For 14 crystals that contain nitrogen, the minimum optical phonon frequency, mean nearest-neighbour distance and maximum zone-centre phonon frequency without LO shift were calculated with PBEsol. The program used was the unnamed code. The table below shows the results. The mean atomic mass follows from the chemical formula alone, so it is not a calculated result.

\begin{tabular}{lrrrr}
\hline
crystal & min. optical phonon at Γ (cm⁻¹) & mean nearest-neighbour distance (Å) & max. phonon at Γ, no LO shift (cm⁻¹) & mean atomic mass (u) \\
\hline
Al4GaP7N12 (P3m1) & -699.56 & 1.779 & 1021.39 & 23.4 \\
CaAlNO (Pmc2\_1) & 125.68 & 1.940 & 713.26 & 24.3 \\
Al2InB2N5 (R3m) & 72.60 & 1.715 & 1173.17 & 26.0 \\
Si2GeN4 (P1) & 143.36 & 1.747 & 999.35 & 26.4 \\
InB2N3 (P3m1) & 61.99 & 1.623 & 1245.85 & 29.7 \\
TiZnN2 (P3m1) & 75.19 & 1.971 & 698.86 & 35.3 \\
Ti2NbN3 (I4/mmm) & 166.53 & 2.093 & 614.39 & 38.4 \\
TiNbCN (P4/mmm) & 236.57 & 2.154 & 606.05 & 41.7 \\
Ga3P2N (P3m1) & 70.11 & 2.154 & 571.56 & 47.5 \\
MgAgN (P6\_3/mmc) & -140.75 & 2.286 & 583.32 & 48.7 \\
ZrNbCN (I4\_1md) & 156.93 & 2.221 & 633.83 & 52.5 \\
AlIn2P2N (P3m1) & 44.13 & 2.306 & 502.56 & 55.4 \\
ZrHfNb2N4 (P3m1) & 101.33 & 2.205 & 655.72 & 63.9 \\
TaMoCN (R3m) & 147.32 & 2.125 & 728.22 & 75.7 \\
\hline
\end{tabular}

The largest mean nearest-neighbour distance in the table belongs to AlIn2P2N (2.306 Å), and the smallest to InB2N3 (1.623 Å). In general, the maximum zone-centre phonon frequency without LO shift is lower where the mean nearest-neighbour distance is larger, although there are exceptions.

Compare ZrNbCN and Ga3P2N. ZrNbCN has the larger mean nearest-neighbour distance, 2.221 Å against 2.154 Å. Its maximum zone-centre phonon frequency without LO shift, however, is higher: 633.83 cm⁻¹ against 571.56 cm⁻¹. ZrHfNb2N4 and Ti2NbN3 break the tendency too. The mean nearest-neighbour distance of ZrHfNb2N4 is larger, at 2.205 Å compared with 2.093 Å for Ti2NbN3, but its maximum zone-centre phonon frequency without LO shift is higher, at 655.72 cm⁻¹ compared with 614.39 cm⁻¹. Negative values in the phonon table are the usual way of writing imaginary frequencies. Their presence means the structure, as given, is not a stable one. These calculations say nothing about whether every crystal listed can actually be made. Some are known only from calculations.